Calculated values of band gaps for 8 crystals of three elements are collected in the table. The calculations used LDA in Quantum ESPRESSO. All structures come from an earlier relaxation with r2SCAN, a different method. The mean atomic mass is not a result of the calculations but follows directly from the formula.

```
crystal    structure  mean atomic mass (u)  band gap (eV)
TiMnO3           R-3                 30.16            0.8
Zr3TiN4       I4/mmm                 47.20            0.0
SnSiO4        P2_1/c                 35.13            2.1
ScInN2      I4_1/amd                 46.95            1.4
Ge2Sb2Se5         Cm                 87.07            0.1
Zr3CN2          Immm                 52.28            0.0
Ti6AlSn        P-6m2                 54.11            0.0
HfAlNi         P-62m                 88.06            0.0
```

Zr3TiN4 and ScInN2 have nearly the same mean atomic mass, 47.20 u and 46.95 u, yet clearly different values of band gap: 0.0 eV and 1.4 eV. In most cases, the band gap is smaller where the mean atomic mass is higher. Ge2Sb2Se5 runs against this: its mean atomic mass is higher than that of Zr3TiN4 (87.07 u against 47.20 u), yet its band gap, 0.1 eV, is larger than the 0.0 eV of Zr3TiN4. With LDA, calculated band gaps usually come out smaller than measured values.